Films with (100) faces: mean nearest-neighbour distance and work function

The table lists mean nearest-neighbour distance and work function for 9 films with (100) faces. All values were calculated with PBEsol in the unnamed plane-wave code.

| crystal | crystal structure | film | mean nearest-neighbour distance (Å) | work function (eV) |
|---|---|---|---|---|
| VO2(100) | rutile | 4.5 Å | 1.786 | 5.393 |
| Al3CoRu2(100) | Cmmm | 4.1 Å | 2.423 | 4.710 |
| TiTa2Si2(100) | P4/mbm | 6.6 Å | 2.511 | 4.372 |
| LiZn2Ru(100) | – | 7 Å, Li at the surface | 2.524 | 3.550 |
| Ta3W5Mo2(100) | – | 8 Å, Mo at the surface | 2.662 | 4.133 |
| InAgSe2(100) | P4/nmm | 5.9 Å | 2.666 | 4.781 |
| In4CuAg(100) | I422 | 13.5 Å | 2.735 | 4.062 |
| Zr2Sb(100) | I4/mmm | 4.1 Å | 2.909 | 3.732 |
| KHg2(100) | Imma | 5.1 Å | 3.145 | 2.933 |

A larger work function mostly goes with a smaller mean nearest-neighbour distance here. Against this trend, the mean nearest-neighbour distance of InAgSe2(100) (2.666 Å) is larger than that of TiTa2Si2(100) (2.511 Å), even though the work function of InAgSe2(100) (4.781 eV) is larger than that of TiTa2Si2(100) (4.372 eV). The tendency is also broken by In4CuAg(100) and LiZn2Ru(100). The work function of In4CuAg(100) is larger than that of LiZn2Ru(100) (4.062 eV compared with 3.550 eV), yet In4CuAg(100) shows a larger mean nearest-neighbour distance (2.735 Å compared with 2.524 Å). At 5.393 eV, the work function of VO2(100) is the largest in the table. The smallest is that of KHg2(100), at 2.933 eV.